# Calculated minimum direct gaps, crystals that contain selenium

This entry records the minimum direct gaps of 11 crystals that contain selenium. The values came from PBEsol calculations run in ABINIT 10.8.3. Before these runs, the structures had been relaxed using PBE+D3(BJ). The mean atomic mass was added from the formula and did not come from the calculations.

\begin{tabular}{lrr}
\hline
crystal & minimum direct gap (eV) & mean atomic mass (u) \\
\hline
GaIn3TeSe3 (P3m1) & 0.19 & 97 \\
ScAsTeSe2 (R3m) & 0.31 & 81 \\
ScSbTeSe2 (R3m) & 0.60 & 90 \\
ScBiTeSe2 (R3m) & 0.70 & 108 \\
ScInTeSe2 (R3m) & 0.72 & 89 \\
GaSe (P6\_3/mmc) & 0.73 & 74 \\
Mo2TeSe2S (P3m1) & 0.85 & 85 \\
SnSeS (Cc) & 1.04 & 77 \\
Al4Te2SeS (P3m1) & 1.10 & 59 \\
HfSnSe2S2 (P3m1) & 1.14 & 87 \\
Al2SeS (P-6m2) & 2.24 & 41 \\
\hline
\end{tabular}

A larger minimum direct gap tended to go with a lower mean atomic mass in this table. One case ran the other way: HfSnSe2S2, with the larger minimum direct gap (1.14 eV against 0.73 eV for GaSe), had a mean atomic mass of 87 u, higher than the 74 u of GaSe.